## Crystals of space group R-3m that contain phosphorus: band gaps

For 6 crystals of space group R-3m that contain phosphorus we ran r2SCAN calculations in Quantum ESPRESSO 7.5. The table shows the resulting band gaps. We did not relax the structures with the same method. They had already been relaxed with PBE. The mean atomic mass in the table is not a calculated result. It follows directly from the formula.

```json
[
  {"crystal": "Mn2PCl", "band gap (eV)": 1.969, "mean atomic mass (u)": 44},
  {"crystal": "Cs2Rb2PCl", "band gap (eV)": 0.203, "mean atomic mass (u)": 84},
  {"crystal": "Mn2PI", "band gap (eV)": 1.464, "mean atomic mass (u)": 67},
  {"crystal": "K4ZnP2", "band gap (eV)": 1.232, "mean atomic mass (u)": 41},
  {"crystal": "Cs2Rb2PI", "band gap (eV)": 0.177, "mean atomic mass (u)": 99},
  {"crystal": "B6P", "band gap (eV)": 2.658, "mean atomic mass (u)": 14}
]
```

If you compare pairs of crystals, the one with the higher mean atomic mass mostly has the smaller band gap. An example that breaks the pattern: Mn2PCl (mean atomic mass 44 u, band gap 1.969 eV) and K4ZnP2 (mean atomic mass 41 u, band gap 1.232 eV). Although the mean atomic mass of Mn2PCl is higher, its band gap is larger. The band gap ranges from 0.177 eV for Cs2Rb2PI up to 2.658 eV for B6P.